# Calculated volume per atom, density of states near the Fermi level and density for crystals of three elements

We calculated volume per atom, density of states near the Fermi level and density for 9 crystals of three elements with MS2, using GPAW 26.7.0, and put the results in the table below. Just to be clear, the mean atomic mass comes from the formula, not from the calculations.

\begin{tabular}{lrrrr}
\hline
crystal & volume per atom (Å³) & DOS within 0.2 eV of the Fermi level (states/eV per atom) & density (g/cm³) & mean atomic mass (u) \\
\hline
CsCuI3 (P6\_3/mmc) & 37.12 & 0.754 & 5.16 & 115.4 \\
Nb2SiS (P6\_3/mmc) & 16.08 & 0.440 & 6.35 & 61.5 \\
SrPbO3 (cubic perovskite) & 15.14 & 0.111 & 7.52 & 68.6 \\
Ti2TaCu3 (P3m1) & 14.54 & 1.052 & 8.89 & 77.9 \\
Nb2CS (P6\_3/mmc) & 13.63 & 0.401 & 7.00 & 57.5 \\
CoNi2Si6 (I4/mmm) & 12.85 & 0.139 & 4.95 & 38.3 \\
TaCo2Ir (P4/mmm) & 12.69 & 0.482 & 16.06 & 122.8 \\
LiAl2Ni (Heusler) & 12.50 & 0.246 & 3.97 & 29.9 \\
TaVC2 (P-6m2) & 10.01 & 0.452 & 10.61 & 64.0 \\
\hline
\end{tabular}

There's a general trend here: the higher the density of states near the Fermi level, the higher the mean atomic mass, more or less. It doesn't hold for Nb2CS compared with SrPbO3. Its density of states near the Fermi level is higher (0.401 states/eV per atom against 0.111 states/eV per atom), yet its mean atomic mass, at 57.5 u, is lower than that of SrPbO3, at 68.6 u.